# Computed longitudinal speed of sound and bulk modulus, crystals of three elements

The table lists the longitudinal speed of sound and bulk modulus of 10 crystals of three elements, calculated with MACE-MPA-0 in MACE.

| crystal | longitudinal speed of sound (km/s) | bulk modulus (GPa) |
|---|---|---|
| AlNiCu2 (R3m) | 5.3 | 133.7 |
| NiPt3Si4 (Pm) | 5.0 | 179.0 |
| Pb6SeS5 (C2/m) | 3.3 | 48.8 |
| NaAuO (Cmme) | 2.5 | 33.9 |
| Ni12Pd2Pt (C2/m) | 5.6 | 206.4 |
| Si3Ge3N8 (Cc) | 8.7 | 181.5 |
| BaSrAl8 (C2/m) | 5.4 | 54.7 |
| Al2CuRu3 (P4/mmm) | 6.3 | 207.0 |
| MoSiGe (P3_212) | 7.0 | 208.0 |
| Hf2SN (Pmm2) | 5.1 | 184.3 |

The highest longitudinal speed of sound belongs to Si3Ge3N8 with 8.7 km/s, the lowest longitudinal speed of sound to NaAuO with 2.5 km/s. A higher bulk modulus tends to come with a higher longitudinal speed of sound. NiPt3Si4 and BaSrAl8 go against this. NiPt3Si4 has the higher bulk modulus (179.0 GPa against 54.7 GPa), yet its longitudinal speed of sound, 5.0 km/s, is lower than that of BaSrAl8, 5.4 km/s. Similar bulk modulus does not mean similar longitudinal speed of sound: Si3Ge3N8 and Hf2SN have bulk moduli of 181.5 GPa and 184.3 GPa, yet longitudinal speeds of sound of 8.7 km/s and 5.1 km/s.